### Computed values of density and formation energy for crystals of space group C2 that contain selenium

Listed here are 8 crystals of space group C2 that contain selenium together with their density and formation energy, each value having been calculated at the PET-OMAD-S+D3(BJ) level in UPET.

```
crystal        density (g/cm³)  formation energy (eV/atom)
In2CuAuTe2Se2            6.867                     −0.1469
GaAg2BTe2Se2             6.370                     −0.0464
Zn2Cd2Te3Se              5.990                     −0.3456
Zn6Te2Se3S               5.569                     −0.5301
Zn6TeSe3S2               5.310                     −0.6286
In2Cu2SeS3               5.291                     −0.4951
Ga2Cu2SeS3               4.974                     −0.5989
Mg2Cd2Te3Se              4.955                     −0.5820
```

A higher density is usually accompanied by a higher formation energy in this table. Not every crystal fits. Zn6TeSe3S2 has a higher density than Mg2Cd2Te3Se (5.310 g/cm³ against 4.955 g/cm³), but a lower formation energy (−0.6286 eV/atom against −0.5820 eV/atom). Such calculations leave open whether every crystal listed can be made. Some exist only on paper.